### Computed volume per atom and Debye temperature of crystals of space group C2/m

The table below lists the volume per atom and Debye temperature of 16 crystals of space group C2/m, all calculated with PET-MAD-S 1.6 in UPET.

```
crystal	volume per atom (Å³)	elastic Debye temperature (K)
YScAlN3	11.573	551
ZrRu3N4	10.190	487
Sc8TeSe7	21.005	367
Ga6SbPSe4	20.237	257
Ti2WMoC4	10.213	634
Al2CuRh	13.570	388
CuSbS2	18.901	215
K5Br2Cl3	33.025	219
K2BiSbTe4	36.682	162
YSc5N6	11.854	830
TaWSi4	13.816	541
NbWSi2Ge2	14.759	536
YScInN3	12.887	597
Hf5CN4	11.825	476
NbW2Mo3	16.164	359
Hf6C5	13.603	471
```

Looking at the Debye temperature, the values span from 162 K for K2BiSbTe4 to 830 K for YSc5N6. There is a general tendency for the volume per atom to be smaller in crystals whose Debye temperature is higher, with some exceptions. YSc5N6 and ZrRu3N4 break the pattern: YSc5N6 has the higher Debye temperature of the two (830 K versus 487 K), and still its volume per atom (11.854 Å³) is larger than that of ZrRu3N4 (10.190 Å³).